# Computed mean nearest-neighbour distance and surface energy of films with (110) faces

The values below were calculated, not measured. They cover mean nearest-neighbour distance and surface energy for 11 films with (110) faces and were obtained with MACE-MPA-0 in MACE 0.3.16.

| crystal | crystal structure | film | mean nearest-neighbour distance (Å) | surface energy (J/m²) |
|---|---|---|---|---|
| HgTe(110) | zinc blende | 9.2 Å | 2.8138 | 0.10 |
| Mo6C5(110) | C2/m | 13.3 Å | 2.0337 | 2.30 |
| AlCo(110) | CsCl type | 8.1 Å | 2.4279 | 2.10 |
| Mn2As2O7(110) | C2/m | 15.7 Å | 1.7944 | 0.42 |
| Sr2SnBiP2(110) | P4mm | 6.3 Å | 2.7227 | 0.35 |
| TaNb3(110) | Fm-3m | 6.9 Å | 2.8505 | 2.07 |
| NiPd(110) | P4/mmm | 9.4 Å | 2.5721 | 1.80 |
| GeSnO4(110) | I4_1md | 7.0 Å | 1.9050 | 0.90 |
| LaAu2Sn(110) | Heusler | 5.1 Å | 3.0891 | 0.71 |
| FePd(110) | P4/mmm | 5.7 Å | 2.6438 | 1.69 |
| MgO(110) | zinc blende | 8.2 Å | 1.9448 | 1.39 |

Of the crystals listed, Mo6C5(110) had the highest surface energy, 2.30 J/m², and HgTe(110) the lowest surface energy, 0.10 J/m². In this set, mean nearest-neighbour distance and surface energy appeared unrelated.